The following table presents calculated values of the volume per atom, band gap and density for 6 crystals of space group P4mm that contain oxygen. The calculations were performed in the unnamed plane-wave code with HSE06.

| crystal | volume per atom (Å³) | band gap (eV) | density (g/cm³) |
|---|---|---|---|
| KNbO3 | 12.967 | 2.95 | 4.6 |
| PbTiO3 | 13.590 | 3.21 | 7.4 |
| NaNbO3 | 12.377 | 3.14 | 4.4 |
| W2SO5 | 19.160 | 1.64 | 5.2 |
| CsNbO3 | 18.102 | 3.07 | 5.0 |
| La2SnPbO2 | 23.746 | 0.00 | 7.4 |

A tendency can be observed for the band gap to be smaller in crystals whose volume per atom is larger, though not without exceptions. PbTiO3 departs from this tendency: its volume per atom is larger than that of KNbO3 (13.590 Å³ against 12.967 Å³), yet its band gap is larger (3.21 eV against 2.95 eV).